Films that contain palladium: density of states near the Fermi level and maximum atomic spin moment from calculation

The density of states near the Fermi level and maximum atomic spin moment shown for these 6 films that contain palladium are calculated values, obtained with LDA in VASP.

| crystal | crystal structure | film | DOS within 0.2 eV of the Fermi level (states/eV per atom) | max. spin moment of an atom (μB) |
|---|---|---|---|---|
| Ni5Pd2(111) | – | 14 Å, Pd at the surface | 1.51 | 0.671 |
| NiPd(10-10) | R-3m | 6.1 Å | 1.73 | 0.826 |
| CoPd(10-10) | P-3m1 | 6.8 Å | 1.22 | 1.830 |
| Co2Ni2Pd(110) | I4mm | 5.3 Å | 1.48 | 1.850 |
| CoNi2Pd3(100) | C2/m | 12.8 Å | 1.36 | 1.882 |
| Co3Pd4(100) | C2/m | 15.7 Å | 1.16 | 1.911 |

- Ni5Pd2(111) has the smallest maximum atomic spin moment in the set, 0.671 μB, while that of Co3Pd4(100) is the largest, at 1.911 μB.
- As a rule, though not without exceptions, the density of states near the Fermi level is lower where the maximum atomic spin moment is larger.
- The rule does not hold for every pair. NiPd(10-10) has a larger maximum atomic spin moment than Ni5Pd2(111) (0.826 μB against 0.671 μB), yet a higher density of states near the Fermi level (1.73 states/eV per atom against 1.51 states/eV per atom).
- A close match in maximum atomic spin moment does not guarantee one in density of states near the Fermi level. CoPd(10-10) (1.830 μB) and Co2Ni2Pd(110) (1.850 μB) show this, with densities of states near the Fermi level of 1.22 states/eV per atom and 1.48 states/eV per atom.